Calculated linear thermal expansion coefficient at 300 K, heat capacity at 300 K and Grüneisen parameter of crystals of two elements

The table lists the linear thermal expansion coefficient at 300 K, heat capacity at 300 K and Grüneisen parameter of 18 crystals of two elements, calculated with PBE in VASP 6.6.1.

```
crystal     structure  linear thermal expansion at 300 K (×10⁻⁶/K)  isobaric heat capacity at 300 K (J/(K·mol of atoms))  Grüneisen parameter at 300 K
Ru2P     antifluorite                                         7.69                                                 23.80                          2.09
ZnO       zinc blende                                         4.63                                                 20.49                          0.66
PdO          P4_2/mmc                                         6.61                                                 19.83                          1.18
Al2Au    antifluorite                                        11.44                                                 23.60                          1.73
ZnTe      zinc blende                                        10.04                                                 24.35                          0.97
BN        zinc blende                                         1.75                                                  8.26                          0.86
CaF2         fluorite                                        20.63                                                 22.90                          1.85
BAs          wurtzite                                         4.27                                                 17.43                          0.82
PtIr           P4/mmm                                         8.19                                                 25.64                          2.64
ZrB2           P6/mmm                                         4.99                                                 16.35                          1.36
AlP       zinc blende                                         3.59                                                 20.77                          0.54
Be2B     antifluorite                                         8.38                                                 15.75                          1.13
Al2Pt    antifluorite                                         8.90                                                 23.37                          1.59
BN           wurtzite                                         1.77                                                  8.33                          0.86
CaB6            Pm-3m                                         5.73                                                 13.64                          1.17
LiAl3      Cu3Au type                                        19.44                                                 23.18                          1.63
BeS       zinc blende                                         6.37                                                 18.32                          0.85
ZrH2           I4/mmm                                         5.85                                                 10.16                          1.26
```

At the top of the range in heat capacity at 300 K stood PtIr with 25.64 J/(K·mol of atoms), and at the bottom BN (zinc blende) with 8.26 J/(K·mol of atoms). Where the linear thermal expansion coefficient at 300 K was larger, the heat capacity at 300 K was usually higher too. One exception was CaF2: its linear thermal expansion coefficient at 300 K was larger than that of PtIr (20.63 ×10⁻⁶/K against 8.19 ×10⁻⁶/K), yet its heat capacity at 300 K was lower (22.90 J/(K·mol of atoms) against 25.64 J/(K·mol of atoms)). Taken as a group, the 6 crystals that contain boron averaged 13.29 J/(K·mol of atoms) in heat capacity at 300 K, the remaining ones 21.37 J/(K·mol of atoms).